Point defects in crystals that contain nitrogen compared by maximum atomic spin moment and maximum gap near the Fermi level

Here we look at 16 point defects in crystals that contain nitrogen. For each one, the table gives the maximum atomic spin moment and maximum gap near the Fermi level, calculated with r2SCAN using VASP.

```
crystal       crystal structure                                             defect  max. spin moment of an atom (μB)  max. gap near the Fermi level (eV)
ScInN2                   Pmn2_1                       Sc vacancy, cell of 31 atoms                               0.6                               0.460
TiPN3                      Amm2                          V-doped, cell of 30 atoms                               0.8                               0.662
Sc3AlN4                   P-43m                        N vacancy, cell of 31 atoms                               0.1                               0.716
Sn3N4                      P31c                          C-doped, cell of 28 atoms                               0.4                               0.734
ZrSi4GeN8                   I-4         N vacancy (next to 2 Si), cell of 27 atoms                               0.2                               0.780
Ga3AlN4                    P3m1         Ga vacancy (site 2 of 3), cell of 31 atoms                               0.6                               0.793
Al2Ga3InN6                   Cm         Ga vacancy (site 3 of 3), cell of 35 atoms                               0.5                               1.177
SiGe5N8                      Pm         Ge vacancy (site 3 of 5), cell of 27 atoms                               0.7                               1.331
Si5GeN8                      Pm   Si-on-N antisite (site 8 of 8), cell of 28 atoms                               0.3                               1.415
NaNO3                      R-3c                         Hg-doped, cell of 40 atoms                               0.4                               1.691
AlN                 zinc blende                         Mn-doped, cell of 54 atoms                               3.6                               1.826
SiGeN2O                    P2_1                                             25% As                               0.4                               1.900
Zr4BrN4Cl3                    –  Cl vacancy (site 1 of 2), sheet, cell of 35 atoms                               0.1                               2.037
Al3InN4                   P-43m                         Fe-doped, cell of 32 atoms                               3.9                               2.109
Si3N4                      P31c                         Au-doped, cell of 28 atoms                               0.4                               2.124
Mg4Si2GeSnN8                 P1                          B-doped, cell of 32 atoms                               0.3                               2.608
```

We can split the table into two groups: 5 crystals that contain aluminium, with a mean maximum atomic spin moment of 1.7 μB, and the rest, with a mean of 0.4 μB. If you compare the maximum atomic spin moment with the maximum gap near the Fermi level, no clear pattern shows up in this table.